### Computed density, net spin moment per atom and volume per atom in a set of crystals of space group Pmmm that contain cobalt

This table holds calculated density, net spin moment per atom and volume per atom for 11 crystals of space group Pmmm that contain cobalt. The method was PBEsol, and the program VASP.

```
crystal	density (g/cm³)	net moment per atom (μB)	volume per atom (Å³)
Co3Cu	9.4	1.210	10.6
NbCoNiIr	13.1	0.145	12.8
FeCoAuPd	12.9	1.274	13.5
Fe2Co2Ni2PdPt	11.4	1.382	11.8
Fe2CoNi4Pt	11.1	1.280	11.3
Mn3Ga2Co3N2	8.3	0.208	10.2
CoNiPtRu	13.9	0.604	12.4
CoNi2Mo	9.8	0.000	11.5
MnFe6Co5	8.6	2.178	11.0
Fe6Co5Pd	9.0	2.144	11.4
MnFeCoNi5	9.0	1.275	10.7
```

- The largest volume per atom in the table is that of FeCoAuPd, at 13.5 Å³, and the smallest is that of Mn3Ga2Co3N2, at 10.2 Å³.
- In general, the volume per atom is larger where the density is higher.
- One departure from this concerns Co3Cu and MnFe6Co5. Although the density of Co3Cu is higher, at 9.4 g/cm³ against 8.6 g/cm³, its volume per atom is smaller, at 10.6 Å³ against 11.0 Å³.
- Another exception is found for CoNiPtRu and FeCoAuPd. Although CoNiPtRu has the higher density (13.9 g/cm³, against 12.9 g/cm³ for FeCoAuPd), its volume per atom of 12.4 Å³ is smaller than that of FeCoAuPd, which is 13.5 Å³.
- For reference, density equals mean atomic mass over volume per atom. A value in u/Å³ is converted to g/cm³ by a factor of 1.6605.
- The mean volume per atom is 10.6 Å³ among the 3 crystals that contain manganese and 11.9 Å³ among the remainder.